Point defects in crystals that contain aluminium: maximum shift of a host atom and outward shift of the neighbours

Here we compare 12 point defects in crystals that contain aluminium. For each, the table gives the maximum shift of a host atom and outward shift of the neighbours. These were calculated with SevenNet-0, using SevenNet 0.13.0.

| crystal | crystal structure | defect | max. shift of a host atom (Å) | mean outward shift of neighbours (Å) |
|---|---|---|---|---|
| Al2Ga3As5 | R3m | Al vacancy (site 1 of 2), cell of 29 atoms | 0.30 | -0.26 |
| AlGaIn2O6 | P-6m2 | Al-on-In antisite, cell of 30 atoms | 0.20 | -0.19 |
| AlGa5As2P4 | P3m1 | P vacancy (site 3 of 4), cell of 35 atoms | 0.24 | -0.17 |
| YScAlN3 | P3m1 | Al-on-Y antisite, cell of 24 atoms | 0.55 | -0.12 |
| AlGaO3 | R32 | O vacancy (site 1 of 2), cell of 39 atoms | 0.37 | -0.09 |
| Al5GaN6 | P31m | N vacancy (site 1 of 3), cell of 35 atoms | 0.01 | -0.01 |
| Al3Pt2 | P-3m1 | Al vacancy (6-fold site), cell of 29 atoms | 0.06 | 0.02 |
| AlGaCu2O4 | P-3m1 | Cu-on-Ga antisite, −1.2% biaxial strain in the (0001) plane, cell of 32 atoms | 0.03 | 0.03 |
| ScAlN2 | Cm | Sc vacancy (site 3 of 3), cell of 35 atoms | 0.17 | 0.12 |
| Al2O3 | Pbcn | Al vacancy, cell of 39 atoms | 0.23 | 0.17 |
| Al4Bi2O9 | Pbam | Bi vacancy, cell of 29 atoms | 0.48 | 0.24 |
| Al2SbAs | R3m | Sb-on-Al antisite (next to 3 As and 1 Sb), cell of 28 atoms | 0.29 | 0.24 |

For these crystals, the maximum shift of a host atom and the outward shift of the neighbours appear unrelated. The Al-on-Y antisite in YScAlN3 has the largest maximum shift of a host atom here, 0.55 Å. The N vacancy in Al5GaN6 has the smallest, 0.01 Å.